For 15 crystals of space group Cc that contain sulfur, the mean nearest-neighbour distance, band gap and lattice parameter c were calculated with r2SCAN, using the unnamed plane-wave code, and are listed below. Unlike the other columns, the mean atomic mass comes directly from the formula.

```
crystal      mean nearest-neighbour distance (Å)  band gap (eV)  mean atomic mass (u)  c (Å)
InCuSeS                                     2.38           0.25                    72  6.960
MgAg2SnTe3S                                 2.60           0.39                    97  8.919
Cu2GeS3                                     2.25           0.43                    49  6.443
GaCdCuS3                                    2.31           0.69                    57  6.746
Ag2GeS3                                     2.31           0.88                    64  6.635
Cd3Se2S                                     2.58           1.18                    88  7.402
Sb2TeSeS                                    2.59           1.25                    96  7.998
AgHgAsS3                                    2.34           1.50                    80  7.847
GaInTeS2                                    2.40           2.12                    75  7.229
Ga2S3                                       2.25           2.33                    47  7.059
MgZnSeS                                     2.40           2.92                    50  6.895
Li2GeS3                                     2.26           2.93                    30  6.420
Al2S3                                       2.22           3.48                    30  7.036
Ca2MgS3                                     2.55           4.04                    33  7.320
NaH3SO5                                     1.31           6.25                    14  7.970
```

The band gap is largest for NaH3SO5, at 6.25 eV, and smallest for InCuSeS, at 0.25 eV. Crystals with a higher mean atomic mass tend to have a smaller band gap. The tendency does not hold for AgHgAsS3 compared with Cu2GeS3. Although the mean atomic mass of AgHgAsS3 is higher, at 80 u against 49 u, its band gap of 1.50 eV is larger than the 0.43 eV of Cu2GeS3. Splitting the table gives 3 crystals that contain copper, with a mean band gap of 0.46 eV. The other crystals average 2.44 eV.